## Calculated elastic constant C12 and Poisson's ratio of crystals that contain aluminium

Listed below are 9 crystals that contain aluminium with their elastic constant C12 and Poisson's ratio, as obtained from SevenNet-l3i5 calculations in SevenNet.

| crystal | structure | C12 (GPa) | Poisson's ratio |
|---|---|---|---|
| Ta3Nb3AlPt | R3 | 157.7 | 0.3872 |
| AlRh | CsCl type | 187.2 | 0.3878 |
| AlInAu | half-Heusler | 75.3 | 0.4427 |
| AlGaIn2Se6 | P-6m2 | 60.1 | 0.3646 |
| Al5Co | I4/mcm | 75.3 | 0.3401 |
| Y6Al2C | Fm-3m | 46.7 | 0.3535 |
| YAl2GaO6 | R3 | 147.6 | 0.2999 |
| Ti5AlSiC3 | R3m | 105.7 | 0.2690 |
| AlCoAg | R3m | 107.1 | 0.3662 |

The highest Poisson's ratio in the table belongs to AlInAu (0.4427), the lowest Poisson's ratio to Ti5AlSiC3 (0.2690). Between elastic constant C12 and Poisson's ratio there is no evident correlation here.